### Minimum direct gap and density computed for a set of crystals of three elements

Below are calculated minimum direct gap and density for 7 crystals of three elements. The method throughout is r2SCAN, and the code is VASP 6.6.1.

\begin{tabular}{lrrr}
\hline
crystal & structure & minimum direct gap (eV) & density (g/cm³) \\
\hline
Rb2ZrCl6 & Fm-3m & 4.02 & 2.98 \\
ScAl3N4 & Pm & 4.25 & 3.33 \\
CsLiS & P6\_3/mmc & 2.74 & 3.42 \\
Al2SiO5 & Cmcm & 6.59 & 3.66 \\
Mg3CdO4 & P-4m2 & 2.25 & 4.02 \\
TiNF & half-Heusler & 2.61 & 4.57 \\
ZrSiO4 & Pmmm & 1.95 & 4.80 \\
\hline
\end{tabular}

On the whole, the minimum direct gap goes down as the density goes up. Expect some exceptions. For Al2SiO5 and Rb2ZrCl6 the rule breaks down. The density is 3.66 g/cm³ for Al2SiO5 and 2.98 g/cm³ for Rb2ZrCl6, while the minimum direct gap is 6.59 eV for Al2SiO5 and 4.02 eV for Rb2ZrCl6, so the minimum direct gap of Al2SiO5 is larger. If we take only the 3 crystals that contain oxygen, the density averages 4.16 g/cm³. Over the remaining crystals it averages 3.58 g/cm³. No crystal in the table has a density above that of ZrSiO4 (4.80 g/cm³) or below that of Rb2ZrCl6 (2.98 g/cm³).